# Results for crystals that contain rubidium: mean nearest-neighbour distance, Debye temperature and Young's modulus

This table holds mean nearest-neighbour distance, Debye temperature and Young's modulus for 8 crystals that contain rubidium. The values come from PBEsol calculations run in GPAW 26.7.0.

```
crystal            structure  mean nearest-neighbour distance (Å)  elastic Debye temperature (K)  Young's modulus (GPa)
RbBiO3      cubic perovskite                               2.2999                            418                    176
RbMnF3      cubic perovskite                               2.2953                            356                     80
RbYS2                   R-3m                               2.8751                            308                     72
RbKSn2O3                R-3m                               2.3211                            263                     53
RbLuTe2                 R-3m                               3.1615                            177                     47
Rb2Ca2SbAs              P4mm                               3.1973                            178                     27
RbNaS3                Cmc2_1                               2.4890                            216                     25
RbK3Na4Te4             P-43m                               3.3413                            133                     14
```

The mean nearest-neighbour distance and the Debye temperature tend to move in opposite directions: a larger mean nearest-neighbour distance usually comes with a lower Debye temperature. An exception appears with RbBiO3 (mean nearest-neighbour distance 2.2999 Å, Debye temperature 418 K) and RbMnF3 (mean nearest-neighbour distance 2.2953 Å, Debye temperature 356 K): the crystal with the larger mean nearest-neighbour distance, RbBiO3, has the higher Debye temperature. The mean nearest-neighbour distance ranges from 2.2953 Å for RbMnF3 up to 3.3413 Å for RbK3Na4Te4. Calculations of this kind do not show whether all of these crystals can be made, and some of them exist only on paper.